Computed values of band gap, volume per atom, density and formation energy for crystals that contain phosphorus

For 11 crystals that contain phosphorus, the band gap, volume per atom, density and formation energy were calculated with TM in VASP 6.6.1, and the results are collected in the following table.

<table>
<tr><th>crystal</th><th>structure</th><th>band gap (eV)</th><th>volume per atom (Å³)</th><th>density (g/cm³)</th><th>formation energy (eV/atom)</th></tr>
<tr><td>BP</td><td>wurtzite</td><td>0.81</td><td>11.5</td><td>3.0</td><td>-0.3893</td></tr>
<tr><td>BP</td><td>zinc blende</td><td>1.17</td><td>11.5</td><td>3.0</td><td>-0.3986</td></tr>
<tr><td>MgCuP</td><td>P4/nmm</td><td>0.19</td><td>14.6</td><td>4.5</td><td>-0.4369</td></tr>
<tr><td>MgAuP</td><td>P4/nmm</td><td>0.00</td><td>17.4</td><td>8.0</td><td>-0.2195</td></tr>
<tr><td>Ga2CuPSeS</td><td>C222_1</td><td>0.55</td><td>20.0</td><td>4.8</td><td>-0.4329</td></tr>
<tr><td>Cu3PSe4</td><td>P-43m</td><td>0.00</td><td>20.2</td><td>5.5</td><td>-0.0091</td></tr>
<tr><td>Ga2AsP</td><td>R3m</td><td>1.32</td><td>21.2</td><td>4.8</td><td>-0.3309</td></tr>
<tr><td>Al2AsP</td><td>R3m</td><td>1.36</td><td>21.4</td><td>3.1</td><td>-0.4594</td></tr>
<tr><td>Al2GaAs2P</td><td>Imm2</td><td>1.43</td><td>21.7</td><td>3.9</td><td>-0.3976</td></tr>
<tr><td>In3SbP2</td><td>I-4m2</td><td>0.19</td><td>28.2</td><td>5.2</td><td>-0.0769</td></tr>
<tr><td>In3BiP2</td><td>I-4m2</td><td>0.00</td><td>29.1</td><td>5.9</td><td>0.0012</td></tr>
</table>

- The mean band gap is 1.37 eV among the 3 crystals that contain arsenic and 0.36 eV among the remaining ones.
- In general, a higher density is accompanied by a smaller band gap, although the relation is not strict.
- Comparison of Al2GaAs2P with BP (wurtzite) shows a departure from this pattern. The density of Al2GaAs2P is higher (3.9 g/cm³ compared with 3.0 g/cm³), whereas its band gap is larger (1.43 eV compared with 0.81 eV).